**Computed work function and density of states near the Fermi level for films with (110) faces that contain aluminium**

Using PBE in GPAW, we calculated the work function and density of states near the Fermi level of 19 films with (110) faces that contain aluminium, and the results are listed below. The structures used here had been relaxed beforehand with a different method, PBEsol.

| crystal | crystal structure | film | work function (eV) | DOS within 0.2 eV of the Fermi level (states/eV per atom) |
|---|---|---|---|---|
| Al5Ni2(110) | – | 10 Å, Ni at the surface | 4.50 | 0.497 |
| Al2CuAg(110) | P4mm | 7.9 Å | 4.35 | 0.382 |
| Al2CuIr(110) | – | 8 Å, Al at the surface | 4.76 | 0.422 |
| Al5Sb2P3(110) | – | 10 Å, Sb at the surface | 4.31 | 0.094 |
| Al2CoRu(110) | P4/mmm | 6.2 Å | 4.79 | 1.105 |
| AlCo(110) | CsCl type | 6.0 Å | 4.83 | 0.849 |
| AlIr(110) | CsCl type | 12.7 Å | 5.01 | 0.279 |
| Al4Cu3Pt2(110) | – | 12 Å, Pt at the surface | 4.71 | 0.326 |
| Ta3Al2Co(110) | – | 12 Å, Co at the surface | 4.09 | 1.051 |
| Al2CoIr(110) | Heusler | 8.3 Å | 4.92 | 0.612 |
| Al2NiRu(110) | P4/mmm | 8.4 Å | 4.79 | 0.542 |
| Al3CoPtIr(110) | P4mm | 8.1 Å | 4.93 | 0.618 |
| ZnAlPd(110) | half-Heusler | 10.4 Å | 4.29 | 0.424 |
| TaAl(110) | – | 12 Å, Al at the surface | 4.13 | 0.543 |
| Al(110) | fcc | 5.6 Å | 4.11 | 0.439 |
| Al5Co2(110) | – | 10 Å, Co at the surface | 4.57 | 0.618 |
| ScTaAlGa(110) | Pmm2 | 9.4 Å | 4.30 | 0.770 |
| AlNi(110) | – | 10 Å, Al at the surface | 4.76 | 0.498 |
| Al2Cu(110) | – | 12 Å, Al at the surface | 4.41 | 0.338 |

The table spans density of states near the Fermi level values from 0.094 states/eV per atom for Al5Sb2P3(110) up to 1.105 states/eV per atom for Al2CoRu(110). There is no obvious link between work function and density of states near the Fermi level among these crystals. A mean density of states near the Fermi level of 0.809 states/eV per atom applies to the 6 crystals that contain cobalt, against 0.427 states/eV per atom for all other entries. Despite nearly matching work function (4.31 eV for Al5Sb2P3(110), 4.30 eV for ScTaAlGa(110)), the two differ clearly in density of states near the Fermi level, with 0.094 states/eV per atom and 0.770 states/eV per atom.